# Computed ionisation energy, band gap and electron affinity of films with (110) faces

We calculated ionisation energy, band gap and electron affinity for 13 films with (110) faces. The runs used PBE+D3(BJ) in VASP. Results are in the table. Before these calculations, the structures were relaxed with PBE.

\begin{tabular}{lrrrrr}
\hline
crystal & crystal structure & film & ionisation energy (eV) & band gap (eV) & electron affinity (eV) \\
\hline
Li3As(110) & Fm-3m & 10.8 Å & 4.0 & 0.99 & 3.01 \\
MgO(110) & rock salt & 16.5 Å & 4.7 & 2.10 & 2.56 \\
LaSO(110) & Cmce & 5.4 Å & 4.1 & 2.14 & 1.96 \\
NaAgO(110) & half-Heusler & 4.0 Å & 4.8 & 0.71 & 4.08 \\
ZnGeP2(110) & I-42d & 3.9 Å & 5.7 & 1.32 & 4.38 \\
KAg3Se2(110) & C2/m & 12.7 Å & 4.8 & 1.51 & 3.28 \\
SnSiO4(110) & I4\_1/amd & 7.0 Å & 7.8 & 1.68 & 6.17 \\
Al3PN2(110) & Cmc2\_1 & 15.1 Å & 5.7 & 2.36 & 3.30 \\
SiO2(110) & rutile & 12.0 Å & 8.0 & 3.91 & 4.07 \\
CaO(110) & rock salt & 5.1 Å & 3.3 & 1.36 & 1.90 \\
AgGaS2(110) & I-42d & 10.2 Å & 6.0 & 1.59 & 4.36 \\
Ge2N2O(110) & Imm2 & 11.8 Å & 6.8 & 1.69 & 5.13 \\
HgSe(110) & zinc blende & 4.4 Å & 5.4 & 1.12 & 4.28 \\
\hline
\end{tabular}

In most cases, a larger electron affinity goes with a higher ionisation energy. ZnGeP2(110) and SiO2(110) do not fit. With 4.38 eV against 4.07 eV, ZnGeP2(110) has the larger electron affinity. Its ionisation energy, 5.7 eV, is nonetheless lower than that of SiO2(110), 8.0 eV. The ionisation energy ranges from 3.3 eV for CaO(110) to 8.0 eV for SiO2(110). NaAgO(110) and SiO2(110) have nearly the same electron affinity (4.08 eV and 4.07 eV). Their ionisation energy differs clearly: 4.8 eV against 8.0 eV.